## Table of change in volume per atom and distance to the site's neighbours for gallium-doped crystals

Listed here are 8 gallium-doped crystals together with their change in volume per atom and distance to the site's neighbours, as calculated in MACE 0.3.16 at the MACE-MPA-0 level.

| crystal | crystal structure | defect | change in volume (%) | mean distance to neighbours (Å) |
|---|---|---|---|---|
| ScIn3O6 | R3 | Ga-doped, cell of 30 atoms | -2.3 | 2.076 |
| AgSn2 | fluorite | Ga-doped, cell of 24 atoms | -1.4 | 2.889 |
| Si3GeO8 | P1 | Ga-doped, cell of 24 atoms | 3.5 | 1.833 |
| CoSi | R3 | Ga-doped, +1.6% biaxial strain in the (111) plane, cell of 32 atoms | 0.7 | 2.581 |
| Mg2SiGeO6 | R3 | Ga-doped, cell of 40 atoms | 1.9 | 1.988 |
| Nb2AlC | P6_3/mmc | Ga-doped, cell of 32 atoms | -0.1 | 3.001 |
| TaSi2 | P6_222 | Ga-doped, cell of 27 atoms | 0.7 | 2.864 |
| Al2O3 | C2/m | Ga-doped, cell of 30 atoms | 0.8 | 1.851 |

The change in volume per atom and the distance to the site's neighbours tend to move in opposite directions across the table. Ga-doped Nb2AlC does not follow this pattern: its distance to the site's neighbours is larger than that of Ga-doped ScIn3O6 (3.001 Å against 2.076 Å), yet its change in volume per atom is larger (-0.1 % against -2.3 %). Ga-doped Si3GeO8 and Ga-doped Al2O3 are well matched in distance to the site's neighbours (1.833 Å, 1.851 Å) yet far apart in change in volume per atom (3.5 %, 0.8 %). Among the 4 crystals that contain oxygen, the distance to the site's neighbours averages 1.937 Å. Among the remaining crystals it averages 2.834 Å. The largest distance to the site's neighbours here belongs to Ga-doped Nb2AlC (3.001 Å), and the smallest to Ga-doped Si3GeO8 (1.833 Å).